# Results for films with (111) faces: density of states near the Fermi level, net spin moment per atom and work function

The following table holds 10 films with (111) faces together with their density of states near the Fermi level, net spin moment per atom and work function, all calculated by me with PBE in VASP. The geometries come from a prior relaxation with PBEsol.

<table>
<tr><th>crystal</th><th>crystal structure</th><th>film</th><th>DOS within 0.2 eV of the Fermi level (states/eV per atom)</th><th>net moment per atom (μB)</th><th>work function (eV)</th></tr>
<tr><td>Fe3Ge(111)</td><td>Cu3Au type</td><td>8.3 Å</td><td>0.655</td><td>1.663</td><td>4.646</td></tr>
<tr><td>AlFe3(111)</td><td>Cu3Au type</td><td>10.4 Å</td><td>0.950</td><td>1.654</td><td>4.801</td></tr>
<tr><td>FeCo(111)</td><td>–</td><td>8 Å, Co at the surface</td><td>1.653</td><td>1.643</td><td>5.190</td></tr>
<tr><td>Fe2Co3Ni3(111)</td><td>–</td><td>8 Å, Co at the surface</td><td>0.985</td><td>1.551</td><td>5.058</td></tr>
<tr><td>MnNi3(111)</td><td>–</td><td>8 Å, Ni at the surface</td><td>1.129</td><td>1.294</td><td>4.798</td></tr>
<tr><td>FeNi3(111)</td><td>Cu3Au type</td><td>4.0 Å</td><td>1.114</td><td>1.156</td><td>5.008</td></tr>
<tr><td>MnPt6Mo(111)</td><td>–</td><td>9 Å, Mo at the surface</td><td>0.786</td><td>0.616</td><td>5.402</td></tr>
<tr><td>Co3Mo(111)</td><td>Cu3Au type</td><td>6.1 Å</td><td>1.270</td><td>0.349</td><td>5.019</td></tr>
<tr><td>CuRu3(111)</td><td>Cu3Au type</td><td>6.5 Å</td><td>1.360</td><td>0.288</td><td>4.996</td></tr>
<tr><td>V2Ni3Si4(111)</td><td>–</td><td>9 Å, V at the surface</td><td>0.625</td><td>0.288</td><td>3.917</td></tr>
</table>

I average the net spin moment per atom separately: 1.533 μB for the 5 crystals that contain iron, and 0.567 μB for the rest. Sorting the crystals by density of states near the Fermi level does not bring their net spin moment per atom into any recognisable order.